Density, Fermi velocity and mean nearest-neighbour distance of crystals of space group Amm2 that contain silicon

For 6 crystals of space group Amm2 that contain silicon I computed the density, Fermi velocity and mean nearest-neighbour distance with PBEsol. The calculations were carried out in the unnamed plane-wave code, and the table summarizes the results.

| crystal | density (g/cm³) | mean Fermi velocity (×10⁵ m/s) | mean nearest-neighbour distance (Å) |
|---|---|---|---|
| CaZrSi2 | 4.00 | 4.104 | 2.6217 |
| SrZrSi2 | 4.46 | 3.983 | 2.6636 |
| La2SiGe | 6.20 | 3.074 | 2.8432 |
| La2AlSi | 5.25 | 2.602 | 2.8560 |
| La2ZnSi | 6.09 | 2.365 | 2.8233 |
| La2InSi | 6.20 | 2.289 | 2.9603 |

I observe a general tendency for the Fermi velocity to be lower in crystals whose mean nearest-neighbour distance is larger, with some exceptions. The trend breaks down for La2SiGe relative to La2ZnSi. Its mean nearest-neighbour distance is larger, at 2.8432 Å against 2.8233 Å, but its Fermi velocity is higher, at 3.074 ×10⁵ m/s against 2.365 ×10⁵ m/s. The mean nearest-neighbour distance ranges from 2.6217 Å for CaZrSi2 to 2.9603 Å for La2InSi.